The following table contains the work function and density of states near the Fermi level of 12 films that contain scandium. All values are calculated, using PBEsol in GPAW 26.7.0.

```
crystal,crystal structure,film,work function (eV),DOS within 0.2 eV of the Fermi level (states/eV per atom)
ScZnAg2(110),–,"10 Å, Zn at the surface",4.18,0.52
Y2Sc3B5C5(11-20),–,"7 Å, Y at the surface",2.60,0.37
LuSc2N3(10-10),P-3m1,8.4 Å,3.68,0.30
Sc2Pt3Si2(010),–,"9 Å, Sc at the surface",3.80,0.49
ScSi(100),Cmcm,7.9 Å,4.01,0.96
Sc4Ta6C5(11-20),–,"8 Å, Sc at the surface",2.91,0.87
ScAu2(100),I4/mmm,7.0 Å,3.90,0.52
ScS(110),rock salt,9.1 Å,3.13,0.69
MgSc2V2Cd(100),Cmmm,5.7 Å,3.31,1.10
Sc2ZnAgGe2(10-10),–,"8 Å, Zn at the surface",4.01,0.77
Y4Sc2C3(10-11),–,"9 Å, Sc at the surface",2.83,0.99
ScGe(001),Cmcm,16.8 Å,3.73,0.53
```

The largest work function in the table belongs to ScZnAg2(110), at 4.18 eV. The smallest belongs to Y2Sc3B5C5(11-20), at 2.60 eV. The work function and the density of states near the Fermi level do not appear to be related in any clear way here. Taking the 3 crystals that contain carbon as a group gives a mean work function of 2.78 eV, compared with 3.75 eV for the rest of the table.